## Band gap and volume per atom across a set of crystals of space group Cmc2_1

For 7 crystals of space group Cmc2_1 the table gives band gap and volume per atom. The numbers were calculated with rSCAN, run in VASP 6.6.1.

| crystal | band gap (eV) | volume per atom (Å³) |
|---|---|---|
| Al2O3 | 4.96 | 13.1 |
| Si5Sn | 0.46 | 23.7 |
| TiSiO4 | 4.55 | 20.4 |
| Si5Ge | 0.63 | 22.0 |
| Ni3PtSi4 | 0.00 | 12.7 |
| MoP2 | 0.00 | 14.7 |
| Ti2N2O | 2.37 | 16.4 |

Looking at volume per atom, the range runs from 12.7 Å³ for Ni3PtSi4 up to 23.7 Å³ for Si5Sn. There is no clear pattern between band gap and volume per atom across these crystals. Averaged over the 4 crystals that contain silicon, the volume per atom is 19.7 Å³, against 14.7 Å³ for the rest.